## Computed Young's modulus, volume per atom, elastic constant C33 and elastic constant C13 of crystals of three elements

Below are Young's modulus, volume per atom, elastic constant C33 and elastic constant C13 for 11 crystals of three elements. Every value comes from MACE-MPA-0 calculations done in MACE.

```
crystal,Young's modulus (GPa),volume per atom (Å³),C33 (GPa),C13 (GPa)
AlB2N3 (I-4m2),438.3,7.4,480.2,190.41
Fe2Ni3Pt3 (P4mm),254.4,13.2,307.1,182.67
ZrVN2 (P4/mmm),263.7,10.8,421.3,144.36
NiPdSi (P3m1),110.1,13.5,126.0,118.98
MnFe2Ni (P4/mmm),234.2,11.2,263.5,115.39
ZrCoO3 (R-3),154.2,12.1,214.1,102.06
Si5PbN8 (R-3m),396.3,9.6,396.0,88.91
LaRhSb (P-62m),80.0,23.3,129.8,72.30
GePbC (P3m1),30.9,19.8,81.9,40.49
GaAlSb2 (P-4m2),66.2,29.8,72.7,40.37
Na4MgAu (I422),18.5,29.1,39.1,10.10
```

There is a general tendency for a larger volume per atom to come with a lower Young's modulus. An exception is Fe2Ni3Pt3 against MnFe2Ni. Its volume per atom is larger (13.2 Å³ against 11.2 Å³), yet its Young's modulus is higher (254.4 GPa against 234.2 GPa). The largest volume per atom in the table belongs to GaAlSb2 (29.8 Å³), the smallest volume per atom to AlB2N3 (7.4 Å³). Among the 3 crystals that contain nitrogen, the mean volume per atom comes to 9.3 Å³, while the others have a mean of 19.0 Å³.